### Density, maximum zone-centre phonon frequency without LO shift and minimum optical phonon frequency for crystals of space group P4/mmm

For 6 crystals of space group P4/mmm, the table shows density, maximum zone-centre phonon frequency without LO shift and minimum optical phonon frequency. These are results of r2SCAN calculations run in VASP 6.6.1.

```json
[
  {"crystal": "TeSe3", "density (g/cm³)": 6.08, "max. phonon at Γ, no LO shift (cm⁻¹)": 160, "min. optical phonon at Γ (cm⁻¹)": 63.1},
  {"crystal": "NiPd", "density (g/cm³)": 10.60, "max. phonon at Γ, no LO shift (cm⁻¹)": 249, "min. optical phonon at Γ (cm⁻¹)": 187.5},
  {"crystal": "CsCd4As3", "density (g/cm³)": 5.96, "max. phonon at Γ, no LO shift (cm⁻¹)": 185, "min. optical phonon at Γ (cm⁻¹)": 39.9},
  {"crystal": "ScH2F", "density (g/cm³)": 1.81, "max. phonon at Γ, no LO shift (cm⁻¹)": 1493, "min. optical phonon at Γ (cm⁻¹)": -125.1},
  {"crystal": "Al2AsN", "density (g/cm³)": 4.39, "max. phonon at Γ, no LO shift (cm⁻¹)": 499, "min. optical phonon at Γ (cm⁻¹)": -338.0},
  {"crystal": "TiGa", "density (g/cm³)": 6.30, "max. phonon at Γ, no LO shift (cm⁻¹)": 273, "min. optical phonon at Γ (cm⁻¹)": 199.8}
]
```

The tendency is for the density to be higher in crystals whose minimum optical phonon frequency is higher. One exception: ScH2F has a higher minimum optical phonon frequency than Al2AsN, -125.1 cm⁻¹ against -338.0 cm⁻¹, but a lower density, 1.81 g/cm³ against 4.39 g/cm³. The density ranges from 1.81 g/cm³ for ScH2F to 10.60 g/cm³ for NiPd. Frequencies below zero in the table are imaginary. They show that this form of the structure is not stable.